Results for films with (0001) faces: density of states near the Fermi level and work function

This table holds calculated density of states near the Fermi level and work function for 13 films with (0001) faces. The calculations used PBEsol and were run in VASP.

```
crystal	crystal structure	film	DOS within 0.2 eV of the Fermi level (states/eV per atom)	work function (eV)
Na(0001)	hcp	15.5 Å	0.49	2.956
Lu(0001)	–	13 Å, Lu at the surface	2.21	3.415
Sc(0001)	hcp	7.6 Å	2.60	3.519
Zr(0001)	–	13 Å, Zr at the surface	1.25	4.307
Ga3Pt2(0001)	P-3m1	15.6 Å	0.21	4.387
Mn3Sn(0001)	–	8 Å, Mn at the surface	1.13	4.514
Ti(0001)	hcp	18.3 Å	1.35	4.515
FeRu2(0001)	–	13 Å, Fe at the surface	1.38	4.581
Ag(0001)	P6_3/mmc	16.3 Å	0.29	4.662
CoNi2(0001)	CdI2 type	6.0 Å	1.42	4.959
TeSe(0001)	–	8 Å, Se at the surface	0.48	5.072
Co(0001)	–	12 Å, Co at the surface	0.87	5.121
Co2Ni3(0001)	–	10 Å, Co at the surface	1.39	5.251
```

In this table the work function and the density of states near the Fermi level show no clear relation. Co2Ni3(0001) and Na(0001) mark the two ends of the work function range. The value is 5.251 eV for Co2Ni3(0001) and 2.956 eV for Na(0001).